### Formation energy, mean nearest-neighbour distance and net spin moment per atom for a set of crystals that contain iron

Listed below are 17 crystals that contain iron. For each, the formation energy, mean nearest-neighbour distance and net spin moment per atom were obtained by calculation with PBEsol in VASP.

```
crystal     structure  formation energy (eV/atom)  mean nearest-neighbour distance (Å)  net moment per atom (μB)
Mn3Fe3GeSn      P-6m2                        0.01                                 2.49                     1.315
Fe3NiO4          Pmmm                       -0.81                                 2.11                     1.746
Fe4Si3Sn           R3                       -0.33                                 2.33                     0.497
CrFeCu2Sb2       P4mm                        0.25                                 2.64                     1.005
FePO4          P6_422                       -1.86                                 1.59                     0.833
Nd2FeNiO6      P4/mmm                       -2.27                                 2.02                     0.976
Ba3Fe2TeO5     P4/mmm                       -1.93                                 2.31                     0.744
SrCaFe2O4      P4/mmm                       -2.07                                 2.06                     0.729
Cd4Fe4CO         Pmmm                        0.70                                 2.25                     1.053
DyLuFe4         F-43m                       -0.12                                 2.63                     0.116
CdFe2O4      I4_1/amd                       -1.18                                 2.02                     0.000
Fe2P             Pnma                       -0.59                                 2.17                     0.501
ZnFe2Co4Si     P4/nmm                       -0.26                                 2.39                     1.247
Fe3CoNiPt3       P2/m                       -0.13                                 2.56                     1.486
FePt3            Cmmm                       -0.13                                 2.72                     0.992
FeRu             Cmmm                        0.31                                 2.52                     1.501
CrFeCu4Ge2       R-3m                        0.20                                 2.51                     0.798
```

Crystals with a higher formation energy tend to have a larger mean nearest-neighbour distance as well. The tendency does not hold for Cd4Fe4CO and Fe3CoNiPt3. With a formation energy of 0.70 eV/atom, Cd4Fe4CO exceeds Fe3CoNiPt3 (-0.13 eV/atom), but the mean nearest-neighbour distance of Cd4Fe4CO, 2.25 Å, is smaller than that of Fe3CoNiPt3, 2.56 Å.